Computed minimum direct gap, formation energy and effective hole mass of crystals of space group Pm

The table below lists the minimum direct gap, formation energy and effective hole mass of 14 crystals of space group Pm. All values were calculated with r2SCAN+D3(BJ) in the unnamed plane-wave code.

```
crystal,minimum direct gap (eV),formation energy (eV/atom),hole mass (mₑ)
Ta3VO10,1.940,-2.90,2.436
Ta3NbO10,3.263,-3.02,2.051
Th2SeS5,2.217,-1.81,1.213
W4Te3Se5,1.103,-0.40,1.044
TiPtSe2S2,0.822,-0.91,0.906
ZrHfSn2S8,1.585,-1.22,0.794
Mo2SeS3,1.657,-0.99,0.774
As3PS6,0.832,-0.15,0.564
PtSnSe2S2,1.367,-0.51,0.547
Y2Bi2Te3S3,0.911,-1.16,0.540
Al2Bi2Te3S3,0.783,-0.51,0.474
Mg2ZnCdSe4,2.203,-1.11,0.456
GaIn3Se3S,0.970,-0.68,0.277
Bi2Sb2Te5Se,0.403,-0.23,0.142
```

Among these crystals the formation energy is highest for As3PS6 and lowest for Ta3NbO10, with values of −0.15 eV/atom and −3.02 eV/atom. Broadly, the minimum direct gap moves against the formation energy: a higher formation energy mostly goes with a smaller minimum direct gap. W4Te3Se5 and TiPtSe2S2 show an exception. The formation energy is higher for W4Te3Se5 (−0.40 eV/atom, against −0.91 eV/atom for TiPtSe2S2), yet the minimum direct gap of W4Te3Se5 is larger: 1.103 eV against 0.822 eV.